## Crystals that contain germanium: minimum direct gaps

GPAW was used with HSE06@PBE to calculate minimum direct gaps. The calculations cover 9 crystals that contain germanium. The table below gives the results. r2SCAN was used for an earlier relaxation of the crystal structures. The mean atomic mass is not a calculated result. It follows directly from the chemical formula.

```
crystal             minimum direct gap (eV)  mean atomic mass (u)
SiGeO4 (P6_3mc)                       6.333                  27.5
LaTaSiGeO8 (I-4m2)                    5.175                  45.7
La2MgGeO6 (P4/mmm)                    4.870                  47.1
Li2GePbS4 (I-42m)                     3.083                  52.7
Si11Ge (C2)                           1.227                  31.8
Ca3GeS (Imma)                         1.204                  45.0
SiGe (C2/c)                           1.204                  50.4
Si3Ge5 (Cm)                           0.815                  55.9
Ru2Ge3 (P-4c2)                        0.815                  84.0
```

The 3 crystals that contain oxygen have a mean minimum direct gap of 5.459 eV. The other crystals have a mean minimum direct gap of 1.391 eV. Crystals with a larger minimum direct gap mostly have a lower mean atomic mass. The tendency does not hold for every pair. For Li2GePbS4, the minimum direct gap is larger than for Ca3GeS (3.083 eV and 1.204 eV), but the mean atomic mass is higher (52.7 u and 45.0 u).